Density and mean nearest-neighbour distance, calculated with PET-OMat-S in UPET, for 9 crystals of space group P1. Values are below. The mean atomic mass column comes from the formula, not from the calculations.

| crystal | density (g/cm³) | mean atomic mass (u) | mean nearest-neighbour distance (Å) |
|---|---|---|---|
| GeSn2TeSe3 | 5.63 | 96 | 2.76 |
| In4BiAsP2 | 5.50 | 101 | 2.64 |
| Al4Co2CuPt | 7.65 | 61 | 2.43 |
| Ni4BiAs3P4 | 6.97 | 66 | 2.31 |
| PtSi3P2 | 5.44 | 57 | 2.30 |
| Si3GeSnC | 4.17 | 48 | 2.06 |
| SnO2 | 3.02 | 50 | 1.96 |
| GeO2 | 2.88 | 35 | 1.76 |
| SiO2 | 1.90 | 20 | 1.63 |

Crystals with a higher mean atomic mass mostly have a larger mean nearest-neighbour distance too. Not without exceptions. One case that does not fit: In4BiAsP2 against GeSn2TeSe3. The mean atomic mass of In4BiAsP2 is higher (101 u against 96 u). Its mean nearest-neighbour distance is smaller (2.64 Å against 2.76 Å).

The mean nearest-neighbour distance of GeSn2TeSe3 is the largest here, 2.76 Å. That of SiO2 is the smallest, 1.63 Å. Mean nearest-neighbour distance along one group of the periodic table: SiO2 1.63 Å, GeO2 1.76 Å, SnO2 1.96 Å. Steady rise.